The table lists the volume per atom and density of 12 crystals of space group Pm-3m that contain germanium, calculated with PBE in VASP 6.6.1. No calculation is needed for the mean atomic mass, which follows from the composition given by the formula.

```
crystal   volume per atom (Å³)  mean atomic mass (u)  density (g/cm³)
Cs3Ge2S3                  35.8                  80.0             3.71
CsGe3Cl                   31.2                  77.2             4.11
GeSn3P                    31.1                  91.9             4.92
Ge3SnN                    29.1                  70.1             4.00
TiGe4                     23.6                  67.7             4.76
W2Ge3                     22.2                 117.1             8.75
Ti3PtGe                   21.8                  82.3             6.27
Ta4Ge3                    21.6                 134.5            10.35
W3Ge2                     19.7                 139.4            11.77
Ge3BiN                    19.4                  88.2             7.55
BeMo3Ge                   19.2                  73.9             6.39
Ge3P5                     17.0                  46.6             4.54
```

No crystal in the table exceeds the density of W3Ge2 (11.77 g/cm³), and none falls below that of Cs3Ge2S3 (3.71 g/cm³). A higher mean atomic mass is, for most entries, accompanied by a higher density. One exception concerns Cs3Ge2S3 and TiGe4. The mean atomic mass is higher for Cs3Ge2S3 (80.0 u) than for TiGe4 (67.7 u), whereas the density is lower for Cs3Ge2S3 (3.71 g/cm³) than for TiGe4 (4.76 g/cm³). Although the atoms of Cs3Ge2S3 are heavier, it is the less dense of the two, because they take up more room: a volume per atom of 35.8 Å³ against 23.6 Å³ for TiGe4. Since density is the mean atomic mass divided by the volume per atom, this accounts for the difference entirely.